### Crystals of four elements: elastic constant C11, density of states near the Fermi level and longitudinal speed of sound

Calculated values (HSE06, the unnamed code) of the elastic constant C11, density of states near the Fermi level and longitudinal speed of sound for 12 crystals of four elements follow.

| crystal | C11 (GPa) | DOS within 0.2 eV of the Fermi level (states/eV per atom) | longitudinal speed of sound (km/s) |
|---|---|---|---|
| Zr3HfCN3 (Pm-3m) | 564.06 | 0.23 | 7.728 |
| Al4Co2CuRu (I4/mmm) | 344.60 | 0.17 | 7.209 |
| Al4Co2AgRu (I4/mmm) | 321.77 | 0.18 | 6.789 |
| KBaTa2O6 (Fm-3m) | 412.56 | 0.15 | 6.738 |
| Zr3Al3NiCu2 (P-62m) | 221.28 | 0.29 | 6.216 |
| Zr3Al3Cu2Rh (P-62m) | 213.59 | 0.51 | 5.951 |
| ZrTa2SiC4 (P3m1) | 294.04 | 0.46 | 5.802 |
| HfTa2SiC4 (P3m1) | 308.41 | 0.42 | 5.490 |
| BaAuSi2Ge (I4mm) | 147.13 | 0.18 | 4.427 |
| SrCuAuGe2 (I-4m2) | 142.87 | 0.27 | 4.036 |
| Sr2NiCuSb2 (P-6m2) | 109.22 | 0.23 | 4.011 |
| InNiAuSn (P3m1) | 129.25 | 0.39 | 3.735 |

Of all entries, Zr3HfCN3 has the highest elastic constant C11, at 564.06 GPa, and Sr2NiCuSb2 the lowest, at 109.22 GPa. As a rule, a higher longitudinal speed of sound goes with a higher elastic constant C11, though not in every case. Compare Zr3Al3NiCu2 with HfTa2SiC4: longitudinal speed of sound 6.216 km/s against 5.490 km/s, elastic constant C11 221.28 GPa against 308.41 GPa. The longitudinal speed of sound of Zr3Al3NiCu2 is higher, yet its elastic constant C11 is lower. Mean elastic constant C11: 139.75 GPa for the 3 crystals that contain gold, 309.95 GPa for the rest.